Crystals of space group Fm-3m: calculated Debye temperature, Young's modulus and maximum zone-centre phonon frequency without LO shift

For 10 crystals of space group Fm-3m, the Debye temperature, Young's modulus and maximum zone-centre phonon frequency without LO shift were computed with PBE. The program used was VASP. The table summarises the results.

| crystal | elastic Debye temperature (K) | Young's modulus (GPa) | max. phonon at Γ, no LO shift (cm⁻¹) |
|---|---|---|---|
| Sr2ZrTiO6 | 600.20 | 237 | 813.9 |
| Sr2HfTiO6 | 557.60 | 249 | 824.3 |
| Ba2ZrTiO6 | 549.58 | 242 | 739.6 |
| Sr2HfGeO6 | 543.88 | 252 | 805.5 |
| Ba2TiSnO6 | 524.51 | 233 | 714.7 |
| Ba2LuNbO6 | 471.49 | 218 | 769.4 |
| Li3As | 461.44 | 76 | 373.1 |
| Sr2HfPbO6 | 417.77 | 180 | 779.8 |
| TaFe3 | 388.15 | 222 | 240.5 |
| Cs2HfCl6 | 113.84 | 11 | 315.5 |

The Debye temperature ranges from 113.84 K for Cs2HfCl6 to 600.20 K for Sr2ZrTiO6. When we compare Young's modulus and Debye temperature, we find that the two tend to rise together: a higher Young's modulus mostly goes with a higher Debye temperature. The trend does not hold for Sr2HfGeO6 and Sr2ZrTiO6. Although the Young's modulus of Sr2HfGeO6 is higher (252 GPa compared with 237 GPa), its Debye temperature of 543.88 K is lower than the 600.20 K of Sr2ZrTiO6. Another exception is found when TaFe3 is compared with Li3As. The Young's modulus of TaFe3 is higher, at 222 GPa compared with 76 GPa for Li3As, but its Debye temperature of 388.15 K is lower than the value of 461.44 K for Li3As. Of the crystals in the table, 7 contain oxygen. Their mean Debye temperature is 523.58 K, whereas the remaining crystals have a mean of 321.14 K.